The table below lists longitudinal speed of sound and mean nearest-neighbour distance for 16 crystals with the Heusler structure, calculated with PET-OMat-S in UPET.

| crystal | longitudinal speed of sound (km/s) | mean nearest-neighbour distance (Å) |
|---|---|---|
| LiAl2Rh | 6.13 | 2.611 |
| TaNbMo2 | 5.06 | 2.800 |
| Al2CoRu | 6.83 | 2.542 |
| GaFeCo2 | 5.96 | 2.477 |
| NbWMo2 | 5.67 | 2.773 |
| TiMn2Mo | 6.63 | 2.575 |
| KNa2P | 4.32 | 3.148 |
| VAlFe2 | 7.62 | 2.469 |
| NbAlRu2 | 6.46 | 2.683 |
| Fe2CoRh | 5.14 | 2.542 |
| Ac2ZnSn | 2.78 | 3.476 |
| Al2RhOs | 5.95 | 2.606 |
| NaLi2As | 4.85 | 2.786 |
| Al2CoAg | 5.27 | 2.627 |
| TiAl2Ag | 5.09 | 2.771 |
| LiIn2Ru | 4.16 | 2.826 |

- Broadly, a higher longitudinal speed of sound comes with a smaller mean nearest-neighbour distance in this table, although the pattern is not strict.
- The tendency does not hold for NbAlRu2 and Fe2CoRh. Although NbAlRu2 has the higher longitudinal speed of sound, 6.46 km/s compared with 5.14 km/s, its mean nearest-neighbour distance of 2.683 Å is larger than the 2.542 Å of Fe2CoRh.
- Ac2ZnSn has the largest mean nearest-neighbour distance here, at 3.476 Å, and VAlFe2 the smallest, at 2.469 Å.